What you see in the table are the heat capacity at 300 K, elastic constant C12, maximum zone-centre phonon frequency without LO shift and longitudinal speed of sound of 11 crystals of space group P4/nmm, calculated with PBEsol using VASP 6.6.1.

```
crystal  isobaric heat capacity at 300 K (J/(K·mol of atoms))  C12 (GPa)  max. phonon at Γ, no LO shift (cm⁻¹)  longitudinal speed of sound (km/s)
ZrSiS                                                    22.0       85.1                                363.40                               7.287
CaZnSbF                                                  24.3       22.4                                267.61                               3.623
HfAu                                                     25.0      135.3                                162.61                               3.894
KMgP                                                     23.5        8.9                                341.48                               5.357
YCuAs2                                                   24.5       61.6                                223.92                               5.055
NbWC                                                     20.4      190.4                                717.46                               6.390
SrZnAsF                                                  24.0       23.6                                293.33                               4.362
HfCd                                                     25.3       38.1                                150.36                               3.505
ScCuAs2                                                  24.3       70.6                                236.66                               5.254
KCdAs                                                    24.9       12.2                                175.86                               3.361
BaAgTeF                                                  24.9       29.2                                237.89                               3.268
```

If you sort by heat capacity at 300 K, the maximum zone-centre phonon frequency without LO shift tends to drop as you go along. It is a tendency, not a strict rule. One pair that breaks the pattern is BaAgTeF and YCuAs2. The heat capacity at 300 K of BaAgTeF is 24.9 J/(K·mol of atoms) and that of YCuAs2 is 24.5 J/(K·mol of atoms), yet the maximum zone-centre phonon frequency without LO shift of BaAgTeF, 237.89 cm⁻¹, is higher than the 223.92 cm⁻¹ of YCuAs2. If you scan the maximum zone-centre phonon frequency without LO shift column, the top value belongs to NbWC with 717.46 cm⁻¹ and the bottom value to HfCd with 150.36 cm⁻¹.